Table of lattice parameter b, lattice parameter c and effective hole mass for crystals of space group P2/m that contain oxygen

The data set covers 6 crystals of space group P2/m that contain oxygen. Their lattice parameter b, lattice parameter c and effective hole mass are computed values, from PBEsol calculations run in CP2K 2026.2.

| crystal | b (Å) | c (Å) | hole mass (mₑ) |
|---|---|---|---|
| Hf2GeSnO8 | 3.15 | 9.49 | 1.8 |
| Ge3SnO8 | 3.02 | 9.14 | 1.5 |
| TiGe3O8 | 2.92 | 9.04 | 1.5 |
| Hf2SiGeO8 | 3.01 | 9.19 | 1.6 |
| HfGe3O8 | 3.00 | 9.13 | 1.5 |
| KYSO | 3.72 | 7.57 | 0.5 |

There is a broad tendency for a larger effective hole mass to go with a larger lattice parameter c. Across the set, effective hole mass ranges from 0.5 mₑ for KYSO to 1.8 mₑ for Hf2GeSnO8. Taking only the 3 crystals that contain hafnium, the mean effective hole mass comes to 1.6 mₑ. The other crystals give a mean of 1.2 mₑ.